## Table of extinction coefficient at 589 nm, refractive index at 589 nm, mean nearest-neighbour distance and refractive index at 193 nm for crystals that contain nickel

The following extinction coefficient at 589 nm, refractive index at 589 nm, mean nearest-neighbour distance and refractive index at 193 nm of 15 crystals that contain nickel were calculated with VASP 6.6.1 at the r2SCAN level.

```
crystal,structure,extinction coefficient at 589 nm,refractive index at 589 nm,mean nearest-neighbour distance (Å),refractive index at 193 nm
V2Ni5Pd5,Pmmm,5.2,3.135,2.55,1.1
Ti2FeNiO6,R3,0.1,2.491,1.92,2.1
NiGe,Pnma,3.3,3.342,2.32,1.2
Ni3Pt,Cu3Au type,4.5,2.507,2.56,1.3
V2MnGa2Ni3,Pn-3m,3.2,4.672,2.48,1.5
TiNiO3,R-3,0.0,2.804,1.91,2.0
FeNi6Sn,P4/mmm,4.5,2.377,2.50,1.5
Mn4In5Ni,P4/mmm,3.2,2.469,2.87,1.0
Ta2Ni5Pd5,Pmmm,3.8,3.890,2.62,1.2
Mn4Al5Ni,P4/mmm,2.7,2.632,2.59,1.9
NiIrGe2,Pmc2_1,2.8,3.442,2.39,1.8
MnNi6Sn,P4/mmm,3.9,2.800,2.52,1.3
NiIrGe2,P2_1/c,2.7,3.834,2.40,1.8
Nb2Ni5Pd5,Pmmm,4.2,4.258,2.62,1.0
CoNi6Sn,P4/mmm,4.2,2.219,2.49,1.4
```

In V2Ni5Pd5 1.1, Nb2Ni5Pd5 1.0, Ta2Ni5Pd5 1.2, one element moves down its group, and the refractive index at 193 nm rises at some steps and falls at others. Crystals with a higher refractive index at 193 nm mostly have a smaller mean nearest-neighbour distance, though not without exception. Compare Mn4Al5Ni with NiGe: the refractive index at 193 nm is 1.9 against 1.2, while the mean nearest-neighbour distance is 2.59 Å against 2.32 Å, so the mean nearest-neighbour distance of Mn4Al5Ni is larger despite its higher refractive index at 193 nm.